**Crystals that contain indium: formation energy and mean nearest-neighbour distance**

The table lists the formation energy and mean nearest-neighbour distance of 9 crystals that contain indium, calculated with LDA in SIESTA.

| crystal | formation energy (eV/atom) | mean nearest-neighbour distance (Å) |
|---|---|---|
| LiInSe2 (P-4m2) | -0.8750 | 2.498 |
| AlIn2As3 (P-3m1) | -0.1468 | 2.722 |
| In2CuBi2 (I4mm) | 0.1482 | 3.007 |
| Mg2In2HgBi (Pm) | -0.1356 | 2.974 |
| Sc2GaInO6 (P-6m2) | -2.9516 | 2.017 |
| In2SeS2 (P-3m1) | -0.4003 | 2.504 |
| InAg6Si (P4/mmm) | 0.0309 | 2.817 |
| HfIn2Cu2SnO8 (Imm2) | -1.8329 | 2.039 |
| AlGaIn2P4 (R3m) | -0.3173 | 2.411 |

- The calculated formation energy was highest for In2CuBi2 (0.1482 eV/atom) and lowest for Sc2GaInO6 (-2.9516 eV/atom).
- A higher formation energy generally went together with a larger mean nearest-neighbour distance.
- InAg6Si and Mg2In2HgBi did not follow this tendency. InAg6Si had the higher formation energy of the two (0.0309 eV/atom against -0.1356 eV/atom), but its mean nearest-neighbour distance of 2.817 Å was smaller than the 2.974 Å of Mg2In2HgBi.